### Computed effective hole mass and effective electron mass of crystals that contain tellurium

For 8 crystals that contain tellurium, effective hole mass and effective electron mass were computed with LDA (VWN), using FLEUR, and are collected below. The geometries used here come from an earlier relaxation with rev-vdW-DF2. The mean atomic mass is not a calculated result but follows directly from the formula.

```
crystal     structure  hole mass (mₑ)  mean atomic mass (u)  electron mass (mₑ)
GeBi3SbTe7       P3m1           0.080                 142.9                 0.1
GeBi4Te7        P-3m1           0.084                 150.1                 0.1
Sc4GeTe7        P-3m1           0.392                  95.5                 0.6
WTe2         P6_3/mmc           0.478                 146.3                 0.4
Ge3PbTe3S          Pm           0.847                 105.0                 0.5
MoTeSe         P6_3mc           1.178                 100.8                 0.5
LaTeCl         P6_3mc           1.462                 100.7                 1.4
MoTe2        P6_3/mmc           1.500                 117.0                 0.5
```

Sorting by effective electron mass roughly reverses the order by mean atomic mass, with a larger effective electron mass usually meaning a lower mean atomic mass. Not every pair follows the tendency. The effective electron mass of WTe2 is larger than that of GeBi3SbTe7 (0.4 mₑ versus 0.1 mₑ), while its mean atomic mass of 146.3 u is higher than the 142.9 u of GeBi3SbTe7. Mean effective electron mass: 0.3 mₑ for the 4 crystals that contain germanium, 0.7 mₑ for all others.